For each of 6 crystals that contain cobalt, the table lists the net spin moment per atom and density of states near the Fermi level. These are computed values, obtained with AM05 as implemented in VASP.

```
crystal	net moment per atom (μB)	DOS within 0.2 eV of the Fermi level (states/eV per atom)
CoCu2Ag (Pmm2)	0.375	0.9
CoNiSe2 (R-3m)	0.125	0.9
CoNiCu3Pt (P4mm)	0.350	1.1
CoPd (R-3m)	1.059	1.1
CoPd (CsCl type)	1.106	1.7
CoPt (CsCl type)	1.129	1.7
```

Of the crystals in the table, CoPt has the largest net spin moment per atom (1.129 μB) and CoNiSe2 the smallest (0.125 μB). There is a tendency for the net spin moment per atom to be larger when the density of states near the Fermi level is higher. Compare CoNiCu3Pt with CoCu2Ag. The density of states near the Fermi level of CoNiCu3Pt is higher (1.1 states/eV per atom against 0.9 states/eV per atom), while its net spin moment per atom is smaller (0.350 μB against 0.375 μB), contrary to the tendency.